The table below lists lattice parameter a, elastic constant C11 and product of resistivity and mean free path for 11 crystals with the Heusler structure, calculated with PBEsol in Quantum ESPRESSO.

| crystal | a (Å) | C11 (GPa) | resistivity × mean free path (×10⁻¹⁶ Ω m²) |
|---|---|---|---|
| LiGa2Pt | 6.083 | 137 | 10.997 |
| PtWGe2 | 6.197 | 355 | 15.178 |
| TiAlRu2 | 6.024 | 359 | 8.020 |
| LiGa2Rh | 5.980 | 142 | 8.004 |
| TiAlNi2 | 5.826 | 231 | 8.899 |
| AlGaCo2 | 5.655 | 275 | 15.362 |
| NbAlRu2 | 6.123 | 431 | 82.267 |
| IrWGe2 | 6.134 | 388 | 9.565 |
| LiGa2Ru | 5.981 | 156 | 8.561 |
| NbWMo2 | 6.327 | 479 | 7.076 |
| RuWGe2 | 6.109 | 335 | 6.186 |

Values of elastic constant C11 range from 137 GPa for LiGa2Pt to 479 GPa for NbWMo2. The table shows a tendency for elastic constant C11 to be higher where lattice parameter a is larger.

Compare LiGa2Pt and AlGaCo2: LiGa2Pt has the larger lattice parameter a (6.083 Å, 5.655 Å), yet its elastic constant C11 of 137 GPa is lower than that of AlGaCo2, 275 GPa. Of the crystals, 3 contain lithium. Their elastic constant C11 averages 145 GPa, against 357 GPa for the remainder. A similar lattice parameter a does not mean a similar elastic constant C11: LiGa2Pt and RuWGe2 have 6.083 Å and 6.109 Å, but 137 GPa and 335 GPa.